For 13 crystals that contain iron, we calculated the volume per atom and maximum atomic spin moment with PBEsol, using VASP 6.6.1. The results are collected in the following table.

| crystal | structure | volume per atom (Å³) | max. spin moment of an atom (μB) |
|---|---|---|---|
| FeOsBi2I2 | P2/m | 23.77 | 0.55 |
| TaNbFe6 | P4/mmm | 11.90 | 1.03 |
| YNbFe4 | F-43m | 13.86 | 1.72 |
| MgFeGe | P-62m | 15.12 | 1.90 |
| Fe3Ni | Cmmm | 10.86 | 2.35 |
| Fe2Ni5 | C2/m | 10.60 | 2.61 |
| Fe2SnPbO6 | Fm-3m | 10.99 | 2.66 |
| Fe2Ni2Pt | I4mm | 11.82 | 2.67 |
| Mn2Fe2Co10NiPd | I4/mmm | 10.70 | 2.69 |
| NaFeS2 | P4_12_12 | 21.03 | 2.75 |
| FeCo3Pt2 | P3m1 | 12.42 | 2.82 |
| Sr2FeSnO6 | P4/mmm | 12.27 | 2.82 |
| MnFeNi9Pd | Amm2 | 10.99 | 3.15 |

Looking at the volume per atom column, the values range from 10.60 Å³ for Fe2Ni5 up to 23.77 Å³ for FeOsBi2I2. For these crystals, the maximum atomic spin moment and the volume per atom appear to be unrelated. The 5 crystals that contain nickel have a mean volume per atom of 10.99 Å³, while the others average 15.17 Å³.